Using VASP 6.6.1 with mBEEF, the volume per atom, band gap and density were calculated for 15 crystals that contain oxygen, and the table below gives the values. Derived from the formula alone, the mean atomic mass is not a calculated result.

```
crystal            structure  volume per atom (Å³)  mean atomic mass (u)  band gap (eV)  density (g/cm³)
LaVO4               I4_1/amd                15.225                 42.31            3.5              4.6
YVO4                  I4_1/a                11.983                 33.97            3.1              4.7
TiSnO4                 I-4m2                12.672                 38.43            2.8              5.0
MgTaVO6                   Cm                11.836                 39.13            2.8              5.5
BaTiO3                  P4mm                13.100                 46.64            2.3              5.9
La3ScO                 Pm-3m                26.537                 95.54            0.0              6.0
SrSnO3      cubic perovskite                13.530                 50.87            2.0              6.2
La3YO                  Pm-3m                27.687                104.33            0.0              6.3
LaYIn2O6              P4/mmm                13.964                 55.35            2.0              6.6
CdSiO3                  R-3c                 9.234                 37.70            3.3              6.8
Cd2Ag3BiO6              C2/m                16.140                 71.12            0.0              7.3
VIrO4                   Cmmm                10.302                 51.19            0.0              8.3
Bi2SO2                  Pnnm                18.845                 96.40            1.3              8.5
BaTaO3      cubic perovskite                13.675                 73.26            0.0              8.9
HfTaO4               P-42_1m                12.018                 70.57            0.0              9.8
```

At one end of the range lies HfTaO4, with a density of 9.8 g/cm³. At the other lies LaVO4, with 4.6 g/cm³. On the whole, a higher density goes with a smaller band gap in this table. Against this trend, CdSiO3 has a higher density than BaTiO3 (6.8 g/cm³ and 5.9 g/cm³), but a band gap that is larger, 3.3 eV as opposed to 2.3 eV.